Electron affinity, ionisation energy and band gap in a set of films that contain silicon

The table gives the electron affinity, ionisation energy and band gap of 10 films that contain silicon, all of which I computed at the r2SCAN level using VASP 6.6.1. For the crystal structures, I relied on a prior relaxation performed with PBE.

| crystal | crystal structure | film | electron affinity (eV) | ionisation energy (eV) | band gap (eV) |
|---|---|---|---|---|---|
| Si2Sn(010) | Imm2 | 18.6 Å, H-capped | 3.888 | 4.6 | 0.69 |
| SiGe5(11-20) | P3m1 | 8.1 Å, H-capped | 3.348 | 4.7 | 1.33 |
| Si3Ge(001) | C2/m | 20.0 Å, H-capped | 3.763 | 4.8 | 1.00 |
| SiGe(0001) | R-3m | 12.9 Å, H-capped | 3.539 | 4.8 | 1.25 |
| Si3SnC4(11-20) | R3m | 8.1 Å | 4.849 | 5.1 | 0.24 |
| Si3Sn(11-20) | R3m | 4.1 Å, H-capped | 2.977 | 5.2 | 2.27 |
| SiC(10-10) | wurtzite | 5.4 Å, H-capped | 1.402 | 5.3 | 3.85 |
| CdSiAs2(110) | I-42d | 6.3 Å | 4.677 | 5.3 | 0.64 |
| MgSiN2(110) | I-42d | 8.2 Å | 2.568 | 5.5 | 2.95 |
| SiS2(110) | I-42d | 12.0 Å | 4.265 | 7.1 | 2.79 |

In general, the electron affinity is smaller where the band gap is larger, although the trend is not strict. Compare SiS2(110) and SiGe(0001). The band gap of SiS2(110) is larger (2.79 eV against 1.25 eV), but its electron affinity is larger (4.265 eV against 3.539 eV), contrary to the tendency. I find the largest electron affinity for Si3SnC4(11-20) and the smallest for SiC(10-10), at 4.849 eV and 1.402 eV respectively.